# Crystals of space group I-4m2 that contain oxygen: calculated birefringence and shear modulus

The table lists the birefringence and shear modulus of 8 crystals of space group I-4m2 that contain oxygen, calculated at the PBEsol level with VASP.

```
crystal,"birefringence, extraordinary less ordinary index",shear modulus (GPa)
HfSi2SnO8,0.04,99.85
TiSi2SnO8,0.02,96.97
ZrSi2SnO8,0.04,94.94
Zr2SiGeO8,0.08,92.15
LuScP2O8,0.13,76.86
Sc2AsPO8,0.16,75.58
Lu2VPO8,0.17,61.77
LaNbSiGeO8,0.14,52.76
```

The highest birefringence in the table, 0.17, belongs to Lu2VPO8, and the lowest, 0.02, to TiSi2SnO8. The shear modulus generally runs counter to the birefringence, being lower in crystals whose birefringence is higher. This tendency is not without exceptions. Although HfSi2SnO8 has the higher birefringence (0.04 against 0.02 for TiSi2SnO8), its shear modulus of 99.85 GPa is higher than that of TiSi2SnO8, 96.97 GPa. Averaged over the 3 crystals that contain tin, the birefringence is 0.03. The other crystals average 0.14.